This table gives calculated in-plane Young's modulus, ionisation energy and electron affinity for 12 single layers. The method is PBE, and the calculations were done in GPAW 26.7.0.

```
crystal,in-plane Young's modulus (N/m),ionisation energy (eV),electron affinity (eV)
CaO,121,3.82,1.3
CdSnO2,23,4.70,3.2
PtTe2,60,4.77,4.0
ZnGa2Se4,92,4.85,4.5
SiGe3C4,146,4.89,2.7
WTeS,111,4.92,3.5
GaInTe2,46,5.36,3.9
Sc2GeTe4,83,5.38,4.5
TiSeS,63,6.06,5.7
SnSeS,60,6.20,5.3
SnBrN,112,6.32,5.0
GeBrN,153,6.43,5.0
```

The electron affinity mostly follows the ionisation energy. A higher ionisation energy usually comes with a larger electron affinity. Not every crystal fits. GaInTe2 has the higher ionisation energy (5.36 eV, against 4.85 eV for ZnGa2Se4) but the smaller electron affinity (3.9 eV, against 4.5 eV). Splitting the table helps here. The 3 crystals that contain selenium have a mean electron affinity of 5.2 eV, the others one of 3.7 eV.